### Crystals of three elements compared by bulk modulus, minimum optical phonon frequency, transverse speed of sound and longitudinal speed of sound

For 14 crystals of three elements, the following table gives the bulk modulus, minimum optical phonon frequency, transverse speed of sound and longitudinal speed of sound as calculated with Stillinger-Weber in LAMMPS.

```
crystal    structure  bulk modulus (GPa)  min. optical phonon at Γ (cm⁻¹)  transverse speed of sound (km/s)  longitudinal speed of sound (km/s)
Hg5Te4S         Imm2                  47                            33.32                              1.36                                2.87
Hg5Te4Se         R3m                  44                            21.88                              1.36                                2.81
Hg5Te2Se3        R3m                  47                            23.12                              1.41                                2.90
Hg2TeS         P-4m2                  51                            63.89                              1.43                                3.02
Hg5Se4S        I-4m2                  55                            35.99                              1.56                                3.15
HgZnTe2         P3m1                  48                            45.25                              1.56                                3.18
Hg2SeS        Pmc2_1                  59                            47.68                              1.63                                3.31
ZnCdTe2       Pmc2_1                  47                            51.74                              1.86                                3.58
Cd2TeSe         P3m1                  47                            62.63                              2.04                                3.70
Zn4TeSe3       P-43m                  72                           106.55                              2.48                                4.66
Cd4TeS3         P3m1                  56                            49.63                              2.52                                4.39
Cd2SeS           R3m                  57                            84.74                              2.60                                4.45
Zn5Cd3S8        P3m1                  82                            31.78                              2.81                                5.39
ZnCd3S4        P-43m                  65                           130.31                              2.87                                4.98
```

Of all the crystals in the table, Zn5Cd3S8 has the highest bulk modulus at 82 GPa, while Hg5Te4Se has the lowest bulk modulus at 44 GPa. As a rule of thumb, the longitudinal speed of sound tends to be higher where the bulk modulus is higher. There are exceptions. Hg5Se4S goes against this: its bulk modulus is higher than that of Cd2TeSe (55 GPa against 47 GPa), yet its longitudinal speed of sound is lower (3.15 km/s against 3.70 km/s). Comparing Hg2TeS with ZnCdTe2 gives a further exception. Although Hg2TeS has the higher bulk modulus of the two (51 GPa versus 47 GPa), its longitudinal speed of sound is lower: 3.02 km/s for Hg2TeS and 3.58 km/s for ZnCdTe2.